The table below lists the formation energy and band gap of 15 crystals that contain oxygen, calculated with PBE in SIESTA 5.4.2. The mean atomic mass column needs no calculation of the crystal. The formula fixes it.

| crystal | formation energy (eV/atom) | mean atomic mass (u) | band gap (eV) |
|---|---|---|---|
| ZrSiO4 (P2_1) | -3.00 | 31 | 4.3 |
| Sr2ZrSnO6 (Fm-3m) | -2.77 | 48 | 3.7 |
| La2YScO6 (Pm) | -3.51 | 51 | 3.5 |
| TiO2 (P6_222) | -3.07 | 27 | 3.3 |
| CaMgSO (R3m) | -2.21 | 28 | 2.1 |
| K2TaNbO6 (R3m) | -2.69 | 45 | 2.1 |
| ZrTi3O8 (P2/m) | -3.17 | 30 | 1.9 |
| BaTi2SnO6 (P4/mmm) | -2.77 | 45 | 1.5 |
| MgZn3Cd2O6 (C2) | -1.48 | 45 | 0.7 |
| AgO2 (Fd-3m) | 0.48 | 47 | 0.0 |
| HfCd2SnO6 (P4/mmm) | -1.68 | 62 | 0.0 |
| Zn4SeO3 (Amm2) | -1.19 | 49 | 0.0 |
| CrWO6 (P4/mmm) | -1.66 | 41 | 0.0 |
| ZnCuW2O8 (P2) | -1.77 | 52 | 0.0 |
| CdFe5O8 (F-43m) | -1.25 | 37 | 0.0 |

Take the 3 crystals that contain zirconium. Their mean band gap is 3.3 eV, against 1.1 eV for the others. There is a clear tendency in the table. Crystals whose formation energy is higher usually have a band gap that is smaller. One pair that goes against it is Sr2ZrSnO6 (formation energy -2.77 eV/atom, band gap 3.7 eV) and ZrTi3O8 (formation energy -3.17 eV/atom, band gap 1.9 eV). Sr2ZrSnO6 has the higher formation energy, yet its band gap is larger. Keep in mind that such calculations cannot show whether every one of these crystals can be made, and some are known only on paper.